## Table of electron affinity and band gap for films that contain oxygen

For 13 films that contain oxygen I calculated the electron affinity and band gap with PBE in VASP. The results are in the table that follows. The crystal structures were relaxed beforehand with PBEsol.

| crystal | crystal structure | film | electron affinity (eV) | band gap (eV) |
|---|---|---|---|---|
| HfSiO4(110) | I4_1/amd | 4.6 Å | 3.80 | 4.0 |
| HfO2(001) | I4_1/amd | 7.8 Å | 2.15 | 3.8 |
| Mg2As2O7(110) | C2/m | 10.2 Å | 4.16 | 3.5 |
| MgSiO3(100) | C2/m | 20.7 Å | 3.19 | 3.3 |
| TiO2(001) | P2_1/c | 12.3 Å | 4.93 | 2.7 |
| HfTiO4(100) | C2/m | 15.1 Å | 3.74 | 2.2 |
| GaInO3(100) | C2/m | 6.4 Å | 4.72 | 2.0 |
| MgZn3O4(11-20) | R3m | 4.8 Å | 3.81 | 1.8 |
| Al2GaInO6(10-10) | P-3m1 | 11.0 Å | 4.20 | 1.7 |
| LaNbSi2O8(100) | I-4m2 | 3.4 Å | 5.28 | 1.4 |
| WO3(100) | P4/ncc | 13.2 Å | 7.45 | 1.1 |
| AlInCu2O4(010) | C2/m | 7.6 Å | 4.24 | 0.3 |
| Au2O3(010) | Fdd2 | 12.8 Å | 6.24 | 0.3 |

Crystals with a larger electron affinity tend to have a smaller band gap, though not in every case. An example against the trend: Mg2As2O7(110) has a larger electron affinity than HfTiO4(100), 4.16 eV compared with 3.74 eV, and still a larger band gap, 3.5 eV compared with 2.2 eV. TiO2(001) and MgZn3O4(11-20) are a second exception: TiO2(001) has the larger electron affinity (4.93 eV against 3.81 eV), yet its band gap of 2.7 eV is larger than the 1.8 eV of MgZn3O4(11-20). Averaged over the 3 crystals that contain hafnium, the band gap is 3.3 eV, against 1.8 eV for the rest.